Formation energy and mean nearest-neighbour distance across crystals that contain mercury

Here you will find 13 crystals that contain mercury, each with its formation energy and mean nearest-neighbour distance as calculated in MACE at the MACE-MPA-0 level.

\begin{tabular}{lrr}
\hline
crystal & formation energy (eV/atom) & mean nearest-neighbour distance (Å) \\
\hline
ZrHgB2O6 (R-3) & -2.417 & 1.5659 \\
Ba2HgB2O6 (R-3m) & -2.378 & 1.7489 \\
Mg2ZnHg3O6 (C2/m) & -1.396 & 2.0442 \\
Hg2GePbO6 (R32) & -0.897 & 2.0725 \\
Al4FeHgS8 (F-43m) & -0.797 & 2.4027 \\
Zn2Cd2HgS5 (R3m) & -0.578 & 2.4557 \\
MnHg5Te4Se2 (Cm) & -0.218 & 2.7256 \\
HgZnTe2 (Cm) & -0.335 & 2.7316 \\
CdHg6Te5Se2 (R3m) & -0.232 & 2.8097 \\
Ag2Hg (P6/mmm) & 0.105 & 2.8279 \\
MgHgTe2 (P3m1) & -0.541 & 2.8389 \\
HgPbSe2 (R-3m) & -0.298 & 2.9656 \\
CdHg4Te4Se (R-3m) & -0.094 & 3.0196 \\
\hline
\end{tabular}

The formation energy ranges from -2.417 eV/atom for ZrHgB2O6 up to 0.105 eV/atom for Ag2Hg. A higher formation energy tends to come with a larger mean nearest-neighbour distance in this table. MnHg5Te4Se2 does not fit this tendency. Its formation energy is higher than that of MgHgTe2 (-0.218 eV/atom against -0.541 eV/atom), yet its mean nearest-neighbour distance is smaller (2.7256 Å against 2.8389 Å). The same break in the trend shows up for Ag2Hg and HgPbSe2. Although Ag2Hg has the higher formation energy of the two (0.105 eV/atom versus -0.298 eV/atom), its mean nearest-neighbour distance (2.8279 Å) is smaller than that of HgPbSe2 (2.9656 Å). For the 4 crystals that contain oxygen, the mean formation energy is -1.772 eV/atom, while the other crystals average -0.332 eV/atom.